Crystals of space group Pmma that contain tin: lattice parameters a

Calculated lattice parameters a of 6 crystals of space group Pmma that contain tin (PBE, CP2K). Mean atomic masses follow from the formulas, not from the calculations.

\begin{tabular}{lrr}
\hline
crystal & a (Å) & mean atomic mass (u) \\
\hline
Si2GeSn & 4.08 & 61.9 \\
SiSn & 4.30 & 73.4 \\
GeSn & 4.39 & 95.7 \\
CuAuSn2 & 5.44 & 124.5 \\
CuPdSn2 & 5.48 & 101.8 \\
TiSnO4 & 6.11 & 38.4 \\
\hline
\end{tabular}

The largest lattice parameter a belongs to TiSnO4, at 6.11 Å. The smallest lattice parameter a belongs to Si2GeSn, at 4.08 Å. Here the mean atomic mass says little about the lattice parameter a.